Calculated with PBEsol in CP2K 2026.2: band gaps of 10 crystals of space group I-4. The crystal structures were relaxed beforehand with r2SCAN. Unlike the other columns, the mean atomic mass needs no calculation. The formula fixes it.

| crystal | mean atomic mass (u) | band gap (eV) |
|---|---|---|
| KLaZrSnO6 | 48 | 3.7 |
| ZrHfGe2O8 | 45 | 4.0 |
| BaCaZrHfO6 | 54 | 3.9 |
| Ti2SiGeO8 | 27 | 2.6 |
| ZrHfTiGeO8 | 43 | 3.2 |
| SiGeSn2O8 | 39 | 1.6 |
| BaMgZrHfO6 | 53 | 3.8 |
| Hf2SiGeO8 | 49 | 4.5 |
| Zr2SiGeO8 | 34 | 4.1 |
| BaZrHfSnO6 | 62 | 2.7 |

4.5 eV for Hf2SiGeO8 is the largest band gap listed. The smallest is 1.6 eV, for SiGeSn2O8. Across these crystals, mean atomic mass does not follow band gap in any clear way.